Below are calculated values for 10 films that contain tin. The table gives the surface energy and work function, computed with PBEsol in GPAW.

| crystal | crystal structure | film | surface energy (J/m²) | work function (eV) |
|---|---|---|---|---|
| CaSn(010) | Cmcm | 22.9 Å | 0.45 | 2.6 |
| ZnNiSn2(10-10) | P-3m1 | 3.6 Å | 0.90 | 4.3 |
| Fe3Sn(110) | Fm-3m | 8.4 Å | 1.71 | 4.6 |
| AuSn(110) | P4/mmm | 19.5 Å | 0.53 | 4.4 |
| Li2AgSn2(001) | I4_1/amd | 14.9 Å | 1.09 | 3.9 |
| MnAl2FeSn2(001) | P-4m2 | 17.9 Å | 1.03 | 4.6 |
| GeSn3(001) | C2/c | 7.9 Å | 0.50 | 4.2 |
| AuPdSn8(010) | C222 | 17.4 Å | 0.47 | 4.1 |
| AuSn4(001) | Ccce | 9.7 Å | 0.60 | 4.4 |
| Nb3Sn(111) | Cu3Au type | 9.6 Å | 1.83 | 4.6 |

The work function and the surface energy tend to rise together. A larger work function usually comes with a higher surface energy. AuSn(110) and Li2AgSn2(001) go against this. AuSn(110) has a larger work function (4.4 eV against 3.9 eV), yet its surface energy is lower (0.53 J/m² against 1.09 J/m²).